**Computed volume per atom and band gap in crystals that contain indium**

For 15 crystals that contain indium I calculated the volume per atom and band gap with r2SCAN+D3(BJ), using VASP, and the following table sets out the results.

```json
[
  {"crystal": "AlIn2SbAs2", "structure": "Cm", "volume per atom (Å³)": 28.070, "band gap (eV)": 0.6},
  {"crystal": "BaIn2AuGe", "structure": "I4mm", "volume per atom (Å³)": 25.472, "band gap (eV)": 0.0},
  {"crystal": "InSbSe", "structure": "Pm", "volume per atom (Å³)": 33.490, "band gap (eV)": 1.1},
  {"crystal": "In4Se3S", "structure": "Pm", "volume per atom (Å³)": 28.796, "band gap (eV)": 0.9},
  {"crystal": "GaInTeSe2", "structure": "R3m", "volume per atom (Å³)": 25.387, "band gap (eV)": 0.0},
  {"crystal": "InB2SbN2", "structure": "P3m1", "volume per atom (Å³)": 12.048, "band gap (eV)": 0.0},
  {"crystal": "Al3InN4", "structure": "P-43m", "volume per atom (Å³)": 11.459, "band gap (eV)": 3.1},
  {"crystal": "InSb3Te6", "structure": "Cm", "volume per atom (Å³)": 32.371, "band gap (eV)": 0.2},
  {"crystal": "Ga3In3Te2Se4", "structure": "Cm", "volume per atom (Å³)": 29.331, "band gap (eV)": 0.9},
  {"crystal": "NaSrIn3P4", "structure": "P-43m", "volume per atom (Å³)": 27.226, "band gap (eV)": 0.7},
  {"crystal": "AlGaIn2P4", "structure": "P3m1", "volume per atom (Å³)": 22.675, "band gap (eV)": 1.2},
  {"crystal": "In4TeSeS2", "structure": "P3m1", "volume per atom (Å³)": 29.384, "band gap (eV)": 0.6},
  {"crystal": "InN", "structure": "rock salt", "volume per atom (Å³)": 12.540, "band gap (eV)": 0.5},
  {"crystal": "InAlN2", "structure": "R3m", "volume per atom (Å³)": 12.812, "band gap (eV)": 1.3},
  {"crystal": "InB3N4", "structure": "Imm2", "volume per atom (Å³)": 11.357, "band gap (eV)": 0.3}
]
```

Here volume per atom and band gap do not follow each other in any obvious way. The mean band gap is 1.6 eV for the 4 crystals that contain aluminium and 0.5 eV for all others.